Computed ionisation energy and maximum atomic spin moment, films that contain lanthanum

Calculated ionisation energy and maximum atomic spin moment for 7 films that contain lanthanum are tabulated here. Method: PBE, program: unnamed code.

```
crystal            crystal structure                    film  ionisation energy (eV)  max. spin moment of an atom (μB)
Na5La3Sm2O10(110)                  –  8 Å, Sm at the surface                   2.941                              4.89
Na5La3Dy2O10(110)                  –  8 Å, Dy at the surface                   2.874                              4.76
La2AlFeO6(11-20)                 R-3                  11.1 Å                   4.851                              3.75
La2ScFeO6(11-20)               P-6m2                   7.6 Å                   3.203                              3.35
LaErO3(11-20)                   P3m1                   3.8 Å                   4.040                              2.84
LiLa2RuO6(010)                P2_1/c                   8.7 Å                   4.902                              1.47
La2NiSnO6(010)                P2_1/c                   5.8 Å                   4.485                              1.46
```

Crystals with a larger maximum atomic spin moment mostly have a lower ionisation energy. La2AlFeO6(11-20) and LaErO3(11-20) run against this: La2AlFeO6(11-20) has the larger maximum atomic spin moment (3.75 μB against 2.84 μB), yet its ionisation energy is higher, 4.851 eV against 4.040 eV.